## Change in volume per atom and distance to the site's neighbours of point defects in crystals that contain cadmium

Tabulated are calculated change in volume per atom and distance to the site's neighbours (PET-OMat-S+D3(BJ), UPET) for 7 point defects in crystals that contain cadmium.

| crystal | crystal structure | defect | change in volume (%) | mean distance to neighbours (Å) |
|---|---|---|---|---|
| In2CdO4 | spinel | 12.5% Ga | -2.376 | 2.06 |
| ZnCd5Te5S | P3m1 | Cu-doped, cell of 36 atoms | -1.913 | 2.49 |
| Zn5CdS6 | P3m1 | Cu-doped, cell of 36 atoms | -0.566 | 2.30 |
| Cd5Te4S | R3m | Bi-doped, cell of 30 atoms | 0.748 | 2.82 |
| Al2CdTe4 | I-4 | Sn-doped, cell of 35 atoms | 1.014 | 2.84 |
| CdSe | rock salt | I-doped, cell of 32 atoms | 1.827 | 3.00 |
| Cd5Se2S3 | Cm | 25% Bi | 2.679 | 2.83 |

Change in volume per atom and distance to the site's neighbours tend to increase together across the table. Counter to this, the distance to the site's neighbours of Cu-doped Zn5CdS6 (2.30 Å) is smaller than that of Cu-doped ZnCd5Te5S (2.49 Å), although Cu-doped Zn5CdS6 has the larger change in volume per atom (-0.566 % against -1.913 %). Among these crystals, I-doped CdSe shows the largest distance to the site's neighbours and In2CdO4 with 12.5% Ga the smallest, with 3.00 Å and 2.06 Å.